The data cover 11 crystals of space group P31m. For each one the table gives the Young's modulus, bulk modulus and formation energy. We calculated them with MACE-MPA-0+D3(BJ), using MACE.

| crystal | Young's modulus (GPa) | bulk modulus (GPa) | formation energy (eV/atom) |
|---|---|---|---|
| Al3Ga3SbAs3P2 | 93.2 | 81.6 | −0.3656 |
| Ga9In3Te2SeS9 | 48.7 | 32.0 | −0.5861 |
| Hf3Se5S | 65.5 | 35.5 | −1.4382 |
| Ga3In9Te2Se9S | 35.9 | 26.7 | −0.4758 |
| Al2Ga9InSe3S9 | 56.3 | 36.9 | −0.7210 |
| Ga3In9TeSe9S2 | 38.1 | 27.1 | −0.5052 |
| Ga9In3TeSe2S9 | 51.8 | 33.4 | −0.6165 |
| B6Sb5N | 123.6 | 114.8 | 0.3720 |
| MgZn5O6 | 108.3 | 138.7 | −1.7887 |
| Al4TeSe2S | 41.2 | 30.5 | −0.6169 |
| AlGa9In2Se3S9 | 54.9 | 35.0 | −0.6829 |

B6Sb5N has the highest formation energy in the table, 0.3720 eV/atom. MgZn5O6 has the lowest formation energy, −1.7887 eV/atom. The bulk modulus does not follow the formation energy in any clear way in these data.